### Minimum direct gap and density of crystals that contain sulfur, a worked exercise

Here 11 crystals that contain sulfur are set out with their minimum direct gap and density. None of these figures is measured: each was computed with MS-B86bl in VASP.

| crystal | minimum direct gap (eV) | density (g/cm³) |
|---|---|---|
| Ba3SeS2 (P-3m1) | 2.702 | 4.39 |
| Sr3SeS2 (P-3m1) | 3.299 | 3.79 |
| Ca3SeS2 (P-3m1) | 3.397 | 2.91 |
| ZnHgSeS (P3m1) | 0.443 | 6.31 |
| SrS3 (Aea2) | 1.672 | 2.84 |
| ZrSiS4 (I4_1/amd) | 1.998 | 3.17 |
| LiNbS3 (R3c) | 1.295 | 3.26 |
| VCu3S4 (P-43m) | 1.534 | 3.90 |
| LiAlS2 (I-42d) | 4.146 | 2.00 |
| CdS (R3m) | 1.469 | 4.61 |
| CdS (wurtzite) | 1.511 | 4.60 |

Crystals with a higher density tend, on the whole, to have a smaller minimum direct gap. Compare Ba3SeS2 with LiNbS3. The density of Ba3SeS2 is higher (4.39 g/cm³ against 3.26 g/cm³), while its minimum direct gap is larger (2.702 eV against 1.295 eV). The density is highest for ZnHgSeS (6.31 g/cm³) and lowest for LiAlS2 (2.00 g/cm³).